This table covers 10 platinum-doped crystals that contain oxygen. Their gap between filled and empty levels and substitution energy were calculated with r2SCAN using the unnamed code.

| crystal | crystal structure | defect | gap between filled and empty levels (eV) | substitution energy (eV) |
|---|---|---|---|---|
| BaNiO2 | Cmcm | Pt-doped, cell of 32 atoms | 0.7 | 1.220 |
| SrTiO3 | I4/mcm | Pt-doped, cell of 40 atoms | 2.1 | 8.492 |
| LiNb3O8 | Cmcm | Pt-doped, cell of 48 atoms | 0.0 | 5.168 |
| ZrO2 | P4_2/nmc | Pt-doped, cell of 48 atoms | 2.7 | 10.482 |
| GeO2 | P4_2/mnm | Pt-doped, cell of 24 atoms | 2.1 | 3.728 |
| ZnO | wurtzite | Pt-doped, cell of 36 atoms | 0.6 | 5.312 |
| PbTiO3 | P4mm | Pt-doped, cell of 30 atoms | 2.3 | 8.877 |
| Cu2O | Pn-3m | Pt-doped, cell of 24 atoms | 0.0 | 0.859 |
| Ni2SiO4 | spinel | Pt-doped, cell of 28 atoms | 0.8 | 4.370 |
| SiO2 | P4_2/mnm | Pt-doped, cell of 48 atoms | 3.5 | 7.862 |

In most cases, a crystal whose substitution energy is higher also has a larger gap between filled and empty levels. Pt-doped ZnO runs against this tendency: its substitution energy of 5.312 eV is higher than that of Pt-doped GeO2 (3.728 eV), yet its gap between filled and empty levels, 0.6 eV, is smaller than the 2.1 eV of Pt-doped GeO2. Of the crystals listed, Pt-doped ZrO2 has the highest substitution energy, 10.482 eV, and Pt-doped Cu2O the lowest, 0.859 eV. Each defect is neutral, and its energy assumes that atoms are exchanged with the pure elements.